## Point defects in crystals that contain nitrogen: change in volume per atom and distance to the site's neighbours

Calculations with TPSS in VASP provided the change in volume per atom and distance to the site's neighbours of the 10 point defects in crystals that contain nitrogen in the table.

```
crystal   crystal structure                      defect  change in volume (%)  mean distance to neighbours (Å)
NbN                 WC type                      25% Mo                -1.793                            2.218
Sc3InN4              I4/mmm                       25% C                 2.554                            2.312
Ga2InN3              Cmc2_1                    12.5% Si                -0.895                            1.802
Zr2InN             P6_3/mmc                       25% P                 5.152                            2.505
Al5Ga3N8               P3m1                    16.7% Pb                 3.858                            2.318
Al2GaP2N               P3m1  Hg-doped, cell of 24 atoms                 2.100                            2.481
Hf4N3                   R3m                     16.7% B                 2.784                            2.308
Hf2Ti2CN                 Pm                       25% V                -4.535                            2.081
NbVN2                  Pmm2                      25% Sb                 2.507                            2.310
MoN                  P6_3mc                    12.5% Sn                 3.516                            2.304
```

The largest distance to the site's neighbours in the table is found for Zr2InN with 25% P, with 2.505 Å. The smallest distance to the site's neighbours is that of Ga2InN3 with 12.5% Si, with 1.802 Å. Crystals with a larger distance to the site's neighbours tend to have a larger change in volume per atom, although not without exception. An exception is Hg-doped Al2GaP2N: its distance to the site's neighbours is larger than that of MoN with 12.5% Sn (2.481 Å against 2.304 Å), yet its change in volume per atom is smaller (2.100 % against 3.516 %).